Calculated minimum direct gaps for crystals of four elements

In this example, VASP 6.6.1 and G0W0@PBEsol were used to calculate the minimum direct gaps for 10 crystals of four elements, and the results are collected in the table below. Before these calculations, the crystal structures had been relaxed with PBEsol. Keep in mind that the mean atomic mass needs no calculation of this kind, since the formula already fixes it.

| crystal | minimum direct gap (eV) | mean atomic mass (u) |
|---|---|---|
| Al2InSbAs2 (Imm2) | 1.18 | 73.4 |
| MgCdHgSe3 (P3m1) | 0.76 | 95.7 |
| ZrHfN2F2 (P-4m2) | 5.03 | 56.0 |
| CaHfAl2O6 (Imm2) | 6.33 | 36.9 |
| ZrHfGe2O8 (I-4) | 6.18 | 45.2 |
| LaYAl2O6 (R32) | 6.95 | 37.8 |
| AlGa2SbAs2 (I-4m2) | 1.02 | 73.0 |
| ZrHfTi2O8 (I-4) | 5.22 | 41.1 |
| LiMgAlF6 (P312) | 12.25 | 19.1 |
| SrZrSO2 (P4/mmm) | 3.69 | 48.6 |

Looking down the column, LiMgAlF6 has the largest minimum direct gap in the table (12.25 eV), while MgCdHgSe3 has the smallest (0.76 eV). Next, compare minimum direct gap and mean atomic mass. In this table, a larger minimum direct gap usually goes along with a lower mean atomic mass. Not every pair follows it. Compare Al2InSbAs2 and AlGa2SbAs2: the minimum direct gap of Al2InSbAs2 is 1.18 eV, that of AlGa2SbAs2 is 1.02 eV, but for the mean atomic mass we find 73.4 u for Al2InSbAs2 and 73.0 u for AlGa2SbAs2, so the mean atomic mass of Al2InSbAs2 is higher.